Calculated density and formation energy of crystals that contain carbon

The table below lists the density and formation energy of 13 crystals that contain carbon, all calculated at the PBEsol+D3(BJ) level with GPAW 26.7.0.

| crystal | structure | density (g/cm³) | formation energy (eV/atom) |
|---|---|---|---|
| LiTlC | half-Heusler | 9.18 | 0.7055 |
| GeC | NiAs type | 6.87 | 1.1984 |
| GeC | WC type | 6.57 | 1.4407 |
| GeSnC2 | P-4m2 | 6.57 | 0.5729 |
| Ga4C | P-43m | 6.25 | 0.5004 |
| GeC | P6_3mc | 5.95 | 0.3423 |
| GeC | zinc blende | 5.94 | 0.3430 |
| Si3Sn2C | P321 | 4.76 | 0.1859 |
| GeC | P6_3/mmc | 4.15 | 0.9496 |
| Si6SnC5 | P31m | 3.90 | 0.2505 |
| SiC | P6_3mc | 3.26 | -0.2891 |
| SiC | wurtzite | 3.25 | -0.2858 |
| CO2 | Fd-3m | 2.33 | -0.3966 |

No crystal in the table exceeds GeC (WC type) in formation energy (1.4407 eV/atom), and none falls below CO2 (-0.3966 eV/atom). In most cases, the crystal with the higher density of a given pair is also the one with the higher formation energy. Compare Ga4C with GeC (P6_3/mmc). With 6.25 g/cm³ against 4.15 g/cm³, Ga4C has a higher density, yet its formation energy of 0.5004 eV/atom is lower than the 0.9496 eV/atom of GeC (P6_3/mmc). The 6 crystals that contain germanium have a mean formation energy of 0.8078 eV/atom, the remainder one of 0.0958 eV/atom.